# A comparison of formation energy and minimum direct gap across crystals of three elements

The formation energy and minimum direct gap shown below were computed for 11 crystals of three elements using r2SCAN+rVV10 in the unnamed plane-wave code. Note that the mean atomic mass is determined by the composition, not by the calculations.

| crystal | structure | formation energy (eV/atom) | minimum direct gap (eV) | mean atomic mass (u) |
|---|---|---|---|---|
| MgZnTe2 | I-42d | −0.76 | 2.4 | 86 |
| B6AsN5 | R32 | −0.75 | 2.1 | 17 |
| Nb4Ag2O11 | C2/m | −2.41 | 2.0 | 45 |
| AlGa6N7 | C2/m | −0.43 | 1.8 | 39 |
| TaNbO5 | Cmmm | −2.80 | 1.8 | 51 |
| Y6AlN7 | C2/m | −1.82 | 1.1 | 47 |
| SiPbS4 | P-4m2 | −0.35 | 1.1 | 61 |
| MoSeS | P3m1 | −0.90 | 0.8 | 69 |
| TiPtS4 | C2/m | −0.98 | 0.6 | 62 |
| CaHfN2 | I4_1/amd | −1.78 | 0.5 | 62 |
| GeSb2Se4 | R3m | −0.23 | 0.3 | 90 |

Within this table, the mean atomic mass and the formation energy show no clear relation to each other.